With SevenNet-l3i5 in SevenNet 0.13.0, the defect formation energy and maximum shift of a host atom were calculated for 10 point defects in crystals that contain germanium. The results are listed in the table.

| crystal | crystal structure | defect | defect formation energy (eV) | max. shift of a host atom (Å) |
|---|---|---|---|---|
| Si2GeN4 | P2_1/m | Si vacancy (site 2 of 2), cell of 41 atoms | 11.22 | 0.17 |
| Si3GeSn2N8 | Pm | N vacancy (site 2 of 8), cell of 27 atoms | 2.80 | 0.44 |
| Si3Ge7 | R3m | Si vacancy (site 2 of 3), cell of 29 atoms | 2.07 | 0.51 |
| SiGe | Imm2 | Ge vacancy (site 2 of 5), cell of 29 atoms | 1.99 | 2.19 |
| SiGe9 | R3m | Ge vacancy (site 2 of 9), cell of 29 atoms | 1.56 | 0.46 |
| Si3GeSnC3 | P3m1 | C vacancy (next to 3 Si and 1 Sn), cell of 31 atoms | 1.32 | 0.32 |
| Ni6SiGe | P4/mmm | Ge-on-Ni antisite (next to 8 Ni and 4 Si), cell of 32 atoms | 0.57 | 0.17 |
| Si3Ge2C | P3m1 | Ge-on-Si antisite (next to 1 C), cell of 24 atoms | 0.40 | 0.08 |
| SiGe2Sn | P3m1 | Ge-on-Sn antisite (next to 4 Ge), cell of 32 atoms | -0.06 | 0.14 |
| HfGeSn2O8 | Imm2 | Hf-on-Sn antisite (site 1 of 2), cell of 36 atoms | -5.83 | 0.02 |

When the crystals are compared, a larger maximum shift of a host atom is usually matched by a higher defect formation energy. The Ge vacancy in SiGe9 is an exception. Its maximum shift of a host atom is larger than that of the Si vacancy in Si2GeN4 (0.46 Å against 0.17 Å). Yet its defect formation energy, 1.56 eV, is lower than that of the Si vacancy in Si2GeN4, 11.22 eV. The maximum shift of a host atom ranges from 0.02 Å for the Hf-on-Sn antisite in HfGeSn2O8 to 2.19 Å for the Ge vacancy in SiGe. All defects are taken as neutral, and their energies refer to atoms exchanged with the pure elements.